The density of states near the Fermi level, basal-plane phonon-limited resistivity at 300 K and electron–phonon coupling constant of crystals that contain carbon

Using the unnamed code at the PBEsol level, we obtain the density of states near the Fermi level, basal-plane phonon-limited resistivity at 300 K and electron–phonon coupling constant for 8 crystals that contain carbon. The table below summarizes them.

```
crystal    structure  DOS within 0.2 eV of the Fermi level (states/eV per atom)  basal-plane phonon-limited resistivity at 300 K (μΩ cm)  electron–phonon coupling λ
Nb2CN          P-6m2                                                        0.4                                                     31.4                        0.65
TaNb2WC2        P3m1                                                        0.4                                                     20.5                        0.37
Hf2InC      P6_3/mmc                                                        0.2                                                      8.7                        0.16
Ti2C            R-3m                                                        0.6                                                     20.4                        0.32
Nb2Mo2CN3       P3m1                                                        0.3                                                     12.0                        0.35
ZrHfCO        P4/mmm                                                        0.4                                                     21.6                        0.83
Ti2CN         P4/mmm                                                        0.3                                                     14.8                        0.45
TiMoC2         P-3m1                                                        0.5                                                     58.2                        0.80
```

Ti2C shows the highest density of states near the Fermi level in the table (0.6 states/eV per atom), while Hf2InC shows the lowest (0.2 states/eV per atom). The table shows a general tendency for the basal-plane phonon-limited resistivity at 300 K to rise as the density of states near the Fermi level rises. One exception concerns Ti2C and Nb2CN: Ti2C has the higher density of states near the Fermi level, 0.6 states/eV per atom compared with 0.4 states/eV per atom, but its basal-plane phonon-limited resistivity at 300 K, 20.4 μΩ cm, is lower than the 31.4 μΩ cm of Nb2CN. A mean density of states near the Fermi level of 0.5 states/eV per atom characterizes the 3 crystals that contain titanium, compared with 0.3 states/eV per atom for the others.

The calculations say nothing about whether all of these crystals can be made. Some of them are purely hypothetical.